## Calculated band gap, effective hole mass and ionisation energy of sheets that contain bismuth

The table lists the band gap, effective hole mass and ionisation energy of 9 sheets that contain bismuth. All values were calculated with PBEsol in Quantum ESPRESSO.

| crystal | band gap (eV) | hole mass (mₑ) | ionisation energy (eV) |
|---|---|---|---|
| GeSnBi4Se8 | 0.40 | 0.47 | 5.42 |
| GeSnBi4Te8 | 0.60 | 0.56 | 4.95 |
| GeSnBi4S8 | 0.54 | 0.74 | 5.84 |
| BiSBr | 1.65 | 0.81 | 6.71 |
| LiBiBr4 | 2.45 | 1.07 | 6.97 |
| LiBiCl4 | 2.82 | 1.13 | 7.42 |
| HgBiSe2S | 0.69 | 1.93 | 5.22 |
| NaBiCl4 | 2.79 | 2.29 | 7.51 |
| KBiCl4 | 2.68 | 4.59 | 7.42 |

The ionisation energy ranges from 4.95 eV for GeSnBi4Te8 to 7.51 eV for NaBiCl4. Where the ionisation energy is higher, the band gap is mostly larger too.

GeSnBi4Se8 and GeSnBi4Te8 go against this. Although GeSnBi4Se8 has the higher ionisation energy of the two (5.42 eV and 4.95 eV), its band gap of 0.40 eV is smaller than the 0.60 eV of GeSnBi4Te8. Crystals that contain chlorine, 3 in all, average 7.45 eV in ionisation energy, against 5.85 eV for the rest.